## Point defects in crystals that contain gallium: defect formation energy and maximum gap near the Fermi level

Values of defect formation energy and maximum gap near the Fermi level for 16 point defects in crystals that contain gallium. They were calculated in SIESTA 5.4.2 with PBEsol.

```
crystal     crystal structure                                                                                defect  defect formation energy (eV)  max. gap near the Fermi level (eV)
Al2GaInO6                  R3                                                   In-on-Ga antisite, cell of 40 atoms                          1.12                                 3.0
MgAlGaO4                  R3m                                   O vacancy (next to 1 Ga and 3 Mg), cell of 27 atoms                          5.46                                 2.7
LaGaO3                   Imma                                                   Ga-on-La antisite, cell of 30 atoms                          6.18                                 2.5
ZnGa2O4                spinel                                                          Zn vacancy, cell of 27 atoms                          6.87                                 2.4
AlGaIn2O6                  Cm                                     Ga-on-In antisite (site 1 of 2), cell of 30 atoms                         −0.65                                 1.8
CsGaTe2                  C2/c                                                     Li interstitial, cell of 33 atoms                          0.10                                 1.3
GaIn3O6                    R3                                                      F interstitial, cell of 41 atoms                          0.53                                 1.1
MgGa4CdO8               F-43m                                   O vacancy (next to 1 Cd and 3 Ga), cell of 27 atoms                          3.78                                 1.0
GaAl3As4                  R3m    Al vacancy (site 3 of 3), −2% biaxial strain in the (0001) plane, cell of 31 atoms                          3.56                                 0.9
Sc2AlGa2N5               R-3m                                                   Sc-on-Al antisite, cell of 40 atoms                         −1.24                                 0.9
GaAlAs2                   R3m                                  As vacancy (next to 1 Al and 3 Ga), cell of 27 atoms                          3.50                                 0.8
GaN                  wurtzite                                                     Ga interstitial, cell of 37 atoms                          8.74                                 0.7
InGaZnO4                  R3m                                                     Ag interstitial, cell of 29 atoms                          4.48                                 0.5
Ga3SbAsP                 Imm2                                                    P-on-Sb antisite, cell of 30 atoms                         −0.79                                 0.4
Ga3AlAs4                  R3m                                                     Ga interstitial, cell of 33 atoms                          2.66                                 0.4
GaInN2                   P3m1  In vacancy (site 1 of 2), +2.4% biaxial strain in the (0001) plane, cell of 31 atoms                          6.04                                 0.2
```

The defect formation energy does not follow the maximum gap near the Fermi level in any clear way in these data. For defect formation energy, the top value is 8.74 eV, for the Ga interstitial in GaN. The bottom value is −1.24 eV, for the Sc-on-Al antisite in Sc2AlGa2N5.

Defects: neutral. Reference for exchanged atoms: the pure elements.